For 9 point defects in crystals that contain sulfur, I calculated maximum shift of a host atom and outward shift of the neighbours with Stillinger-Weber in LAMMPS, and the table collects them.

```
crystal	crystal structure	defect	max. shift of a host atom (Å)	mean outward shift of neighbours (Å)
Zn3Cd2SeS4	R3m	Zn vacancy (next to 4 S), cell of 39 atoms	0.6	-0.214
Cd6Se5S	P3m1	Cd vacancy (site 6 of 6), cell of 35 atoms	0.5	-0.513
Zn2CdTe2S	Cm	Te vacancy (next to 2 Cd and 2 Zn), cell of 35 atoms	0.2	-0.064
ZnHg2TeS2	Imm2	Hg-on-Te antisite, cell of 30 atoms	0.1	0.053
CdZnS2	P-4m2	S vacancy, cell of 31 atoms	0.1	-0.016
Cd2SeS	P3m1	Cd vacancy (next to 1 S and 3 Se), cell of 31 atoms	0.0	-0.027
ZnCd3SeS3	P3m1	S vacancy (site 3 of 3), cell of 31 atoms	0.0	-0.004
WMo2S6	–	W-on-Mo antisite, sheet, cell of 36 atoms	0.0	0.005
Cd5HgS6	P3m1	S vacancy (site 2 of 6), cell of 35 atoms	0.0	0.002
```

Mostly, the crystals with a larger maximum shift of a host atom show a smaller outward shift of the neighbours. Against the tendency, the Hg-on-Te antisite in ZnHg2TeS2 and the Cd vacancy in Cd2SeS stand the other way round in outward shift of the neighbours: the Hg-on-Te antisite in ZnHg2TeS2 has the larger maximum shift of a host atom (0.1 Å vs. 0.0 Å), but an outward shift of the neighbours of 0.053 Å, which is larger than −0.027 Å. For the Cd vacancy in Cd6Se5S the outward shift of the neighbours is −0.513 Å, the smallest in the set, whereas the Hg-on-Te antisite in ZnHg2TeS2 reaches 0.053 Å, the largest. Averaged over the 4 crystals that contain selenium, the outward shift of the neighbours is −0.190 Å, compared with −0.004 Å for the rest.